Substitution energy and density of states near the Fermi level for a set of point defects in crystals that contain zirconium

For 12 point defects in crystals that contain zirconium, substitution energy and density of states near the Fermi level were calculated with SIESTA at the PBEsol level, and the results are collected below.

```
crystal	crystal structure	defect	substitution energy (eV)	DOS within 0.4 eV of the Fermi level (states/eV per atom)
ZrHfN2	P4/mmm	C-doped, cell of 32 atoms	1.925	0.29
Zr5HfN6	P2/m	C-doped, cell of 24 atoms	2.040	0.30
Zr3HfN4	Pm-3m	O-doped, cell of 32 atoms	-1.079	0.30
ZrHfTiN3	P3m1	O-doped, cell of 24 atoms	-1.042	0.35
ZrN	NiAs type	O-doped, cell of 36 atoms	-1.434	0.39
ZrTi4N5	I4/m	C-doped, cell of 30 atoms	2.175	0.40
SrCaZr2Al8	R3m	Nb-doped, cell of 48 atoms	1.044	0.47
ZrTi2PtSi4	Pm	Au-doped, cell of 32 atoms	1.393	0.58
Zr2V3Fe	R-3m	Mo-doped, cell of 24 atoms	0.344	0.95
Zr3Ag	P4/mmm	Cd-doped, −1% biaxial strain in the (001) plane, cell of 32 atoms	-0.556	1.18
ZrTi5	P-6m2	Ta-doped, cell of 24 atoms	0.271	1.22
ZrV2	I4_1/amd	Hf-doped, +2.4% biaxial strain in the (001) plane, cell of 24 atoms	-0.032	1.80
```

In this table, substitution energy and density of states near the Fermi level show no clear relation to each other.

Defect energies are given for neutral defects, with atoms exchanged with the pure elements.